I ran AM05 calculations in VASP for 13 crystals of space group P4/mmm, and the table collects the resulting band gaps. All structures were first relaxed with r2SCAN, and the calculations start from those. No calculation lies behind the mean atomic mass. The formula fixes it.

<table>
<tr><th>crystal</th><th>band gap (eV)</th><th>mean atomic mass (u)</th></tr>
<tr><td>BaSrHf2O6</td><td>3.595</td><td>67.8</td></tr>
<tr><td>KLaHf2O6</td><td>3.413</td><td>63.1</td></tr>
<tr><td>BaCaZr2O6</td><td>3.207</td><td>45.6</td></tr>
<tr><td>KLaZr2O6</td><td>3.014</td><td>45.6</td></tr>
<tr><td>CaZr2PbO6</td><td>2.876</td><td>52.6</td></tr>
<tr><td>ScTaPb2O6</td><td>2.044</td><td>73.6</td></tr>
<tr><td>CaTi2PbO6</td><td>1.856</td><td>43.9</td></tr>
<tr><td>KLaTi2O6</td><td>1.792</td><td>37.0</td></tr>
<tr><td>La2YAlO6</td><td>1.784</td><td>49.0</td></tr>
<tr><td>CuAg</td><td>0.000</td><td>85.7</td></tr>
<tr><td>MgZn3Sb2S</td><td>0.000</td><td>70.9</td></tr>
<tr><td>Sr2CaRu3O9</td><td>0.000</td><td>44.2</td></tr>
<tr><td>Ba2TaBiO6</td><td>0.000</td><td>76.1</td></tr>
</table>

I looked for a link between the mean atomic mass and the band gap in these crystals and did not find a clear one.